Crystals that contain nickel compared by bulk modulus, mean nearest-neighbour distance, Young's modulus and density

Tabulated are calculated bulk modulus, mean nearest-neighbour distance, Young's modulus and density (PET-OMat-S, UPET) for 15 crystals that contain nickel.

```
crystal       structure  bulk modulus (GPa)  mean nearest-neighbour distance (Å)  Young's modulus (GPa)  density (g/cm³)
MnNiF4             Cmmm                  94                                2.051                   91.9            4.157
CoNiRuSi6          Imm2                 163                                2.348                  118.2            5.168
ScNi2       cubic Laves                 143                                2.578                  169.1            6.583
Ta2NiO6             P-1                  82                                1.864                  116.4            7.379
TiAlNi6            Pmm2                 182                                2.501                  176.2            7.685
Fe2CoNiB2            Cm                 238                                2.124                  280.1            7.808
Mn3CoNiPd          P4mm                 160                                2.540                  146.4            8.249
Ni4Bi3AsP4           P1                  98                                2.376                   97.8            8.346
NiCu4              R-3m                 155                                2.520                  159.6            9.015
CoNi3            I4/mmm                 192                                2.476                  248.8            9.056
MnNiPd2            Pmm2                 143                                2.619                  138.6            9.730
NiPtSi            I-4m2                 183                                2.397                  112.3           11.031
Ni3Cu3Ir2          P2/c                 203                                2.516                  236.0           12.600
FeNiPdPt           Pmmm                 141                                2.654                  210.7           12.710
MnNi3Pt4           P4mm                 176                                2.606                  198.3           15.361
```

The bulk modulus is highest for Fe2CoNiB2, at 238 GPa, and lowest for Ta2NiO6, at 82 GPa. A higher Young's modulus tends to go with a higher bulk modulus. The trend does not hold for FeNiPdPt and NiPtSi: with a higher Young's modulus (210.7 GPa against 112.3 GPa), FeNiPdPt has a lower bulk modulus (141 GPa against 183 GPa). The 4 crystals that contain cobalt have a mean bulk modulus of 188 GPa, against 145 GPa for the rest.

Whether every one of these crystals can be made is not shown by these calculations. Some exist only on paper.